This table records the calculated band gap, density and volume per atom for 8 crystals that contain tellurium. All calculations were done with PW91 in VASP.

```
crystal        structure  band gap (eV)  density (g/cm³)  volume per atom (Å³)
Zn4PtTe4Se          P4mm          0.000            7.099                24.467
MoTeS              F-43m          0.000            6.167                22.942
GeSb2Te4           I-4m2          0.000            6.033                32.498
ZnTe         zinc blende          1.070            5.432                29.494
Cd3TeSeS            P3m1          0.000            5.210                30.593
SrTe           rock salt          1.758            4.713                37.916
SiTe2              I-42d          1.030            4.446                35.267
Na2Te       antifluorite          2.050            2.928                32.814
```

The highest density in the table was found for Zn4PtTe4Se (7.099 g/cm³), the lowest density for Na2Te (2.928 g/cm³). The volume per atom and the density mostly ran in opposite directions: crystals with a larger volume per atom generally showed a lower density. The tendency did not hold for SrTe and Na2Te. Although the volume per atom of SrTe was larger (37.916 Å³, compared with 32.814 Å³), its density came out higher (4.713 g/cm³, compared with 2.928 g/cm³). Although SrTe had the larger volume per atom, it was the denser of the two because its atoms were heavier on average, at 107.61 u against 57.86 u for Na2Te.